# Calculated substitution energy, change in volume per atom and distance to the site's neighbours of chlorine-doped crystals that contain sulfur

For 14 chlorine-doped crystals that contain sulfur, the substitution energy, change in volume per atom and distance to the site's neighbours were calculated with PBE+D3(BJ). The calculations were run in GPAW 26.7.0, and the results are collected in the table.

```
crystal,crystal structure,defect,substitution energy (eV),change in volume (%),mean distance to neighbours (Å)
Hf2TiSe3S3,P3m1,"Cl-doped, cell of 36 atoms",-0.93,0.672,2.5905
Nb4Se5S3,P3m1,"Cl-doped, cell of 36 atoms",-0.87,0.210,2.5356
HfSeS,P3m1,"Cl-doped, cell of 27 atoms",-0.68,-0.717,2.6747
NbWTeS3,P3m1,"Cl-doped, cell of 24 atoms",-0.48,2.171,2.5511
Hf4TeSe6S,Pm,"Cl-doped, cell of 24 atoms",-0.46,-0.824,2.6713
TaWSe3S,P3m1,"Cl-doped, cell of 24 atoms",-0.41,0.343,2.5648
WMoTeS3,P3m1,"Cl-doped, cell of 24 atoms",-0.36,0.398,2.5336
Zr2SeS3,P3m1,"Cl-doped, cell of 24 atoms",-0.26,-0.104,2.6711
Bi2Sb2Se3S3,R3m,"Cl-doped, cell of 30 atoms",-0.23,0.968,3.0936
Mo2TeSe2S,P3m1,"Cl-doped, +1.6% biaxial strain in the (0001) plane, cell of 24 atoms",-0.07,-0.220,2.4810
BiSI,Pnma,"Cl-doped, cell of 24 atoms",0.30,0.091,2.8912
PtSnSe3S,P3m1,"Cl-doped, cell of 24 atoms",0.33,-0.109,2.5560
Ga3InS4,P3m1,"Cl-doped, cell of 32 atoms",0.54,0.395,2.7373
Al4TeSeS2,P3m1,"Cl-doped, cell of 32 atoms",0.91,0.526,2.6267
```

The substitution energy of Cl-doped Al4TeSeS2, 0.91 eV, is the highest value in the table. At the other end, -0.93 eV is obtained for Cl-doped Hf2TiSe3S3. In this table, substitution energy and distance to the site's neighbours do not appear to be related in any clear way. The 3 crystals that contain hafnium have a mean substitution energy of -0.69 eV, the others one of -0.05 eV.